I ran PBE calculations in GPAW 26.7.0 for 17 silicon vacancies and collected their outward shift of the neighbours and maximum shift of a host atom in the table below.

```
crystal   crystal structure                                                               defect  mean outward shift of neighbours (Å)  max. shift of a host atom (Å)
CoSi                  P2_13                                         Si vacancy, cell of 31 atoms                                   0.0                           0.09
Si                 I4_1/amd  Si vacancy, +1% biaxial strain in the (001) plane, cell of 31 atoms                                  -0.1                           0.09
Si7Sn                 P-4m2                           Si vacancy (site 3 of 4), cell of 31 atoms                                  -0.1                           0.16
WSi2                 P6_222                                         Si vacancy, cell of 26 atoms                                   0.0                           0.19
Si5GeN8                R-3m                           Si vacancy (4-fold site), cell of 27 atoms                                   0.2                           0.24
Si4Ge3                   Cm                           Si vacancy (site 2 of 8), cell of 27 atoms                                  -0.2                           0.28
Si8Ge3Sn               P3m1                           Si vacancy (site 6 of 8), cell of 35 atoms                                  -0.3                           0.30
Si6Ge5C                P3m1                           Si vacancy (site 6 of 6), cell of 35 atoms                                   0.3                           0.32
Si5Ge3                   Pm                           Si vacancy (site 4 of 5), cell of 31 atoms                                  -0.2                           0.35
Si2GeSn                P3m1                 Si vacancy (next to 1 Ge and 3 Sn), cell of 35 atoms                                  -0.3                           0.36
CaSi2                P4_332                                         Si vacancy, cell of 23 atoms                                  -0.2                           0.36
Si3Ge5                 P3m1                           Si vacancy (site 1 of 3), cell of 31 atoms                                  -0.1                           0.36
Si3Ge                    Cm                           Si vacancy (site 1 of 9), cell of 35 atoms                                  -0.1                           0.43
SiGe3                  C2/m                          Si vacancy (next to 4 Ge), cell of 31 atoms                                  -0.2                           0.45
SiGe5                    R3                           Si vacancy (site 2 of 2), cell of 23 atoms                                  -0.3                           0.46
SiGe2                    Pm                           Si vacancy (site 4 of 4), cell of 23 atoms                                  -0.3                           0.50
Si7Ge3                   Cm                           Si vacancy (site 1 of 7), cell of 29 atoms                                  -0.4                           1.10
```

As a rule in this table, a larger maximum shift of a host atom goes together with a smaller outward shift of the neighbours. One pair that does not fit is the Si vacancy in Si3Ge (maximum shift of a host atom 0.43 Å, outward shift of the neighbours -0.1 Å) and the Si vacancy in Si8Ge3Sn (maximum shift of a host atom 0.30 Å, outward shift of the neighbours -0.3 Å). The maximum shift of a host atom of the Si vacancy in Si3Ge is larger, and still its outward shift of the neighbours is larger.